Crystals that contain sulfur, calculated band gaps

This table gives 11 crystals that contain sulfur with their band gaps, calculated in Quantum ESPRESSO with PW91. Geometries come from an earlier relaxation with r2SCAN. Mean atomic mass is not a calculated result. It follows from the formula.

| crystal | band gap (eV) | mean atomic mass (u) |
|---|---|---|
| Ba2AuSbS4 (Pmmm) | 0.000 | 90.2 |
| Tl3AsSeS2 (Cm) | 1.019 | 118.7 |
| Pb2TeS (P4/nmm) | 0.316 | 143.5 |
| Tl3AsS3 (R3m) | 1.088 | 112.0 |
| K2S (antifluorite) | 2.394 | 36.8 |
| SnS2 (I-42d) | 1.926 | 60.9 |
| Tl3AsSe2S (Cm) | 0.735 | 125.4 |
| Cd3Se2S (Cmc2_1) | 0.626 | 87.9 |
| ZnBeTeS (Cm) | 1.756 | 58.5 |
| Cd6TeSe4S (Cm) | 0.348 | 95.8 |
| Zn2SeS (P3m1) | 1.449 | 60.4 |

Mean atomic mass tends to be lower where band gap is larger. One exception: the band gap of Tl3AsSe2S is larger than that of Ba2AuSbS4, 0.735 eV against 0.000 eV, yet its mean atomic mass, 125.4 u, is higher than 90.2 u.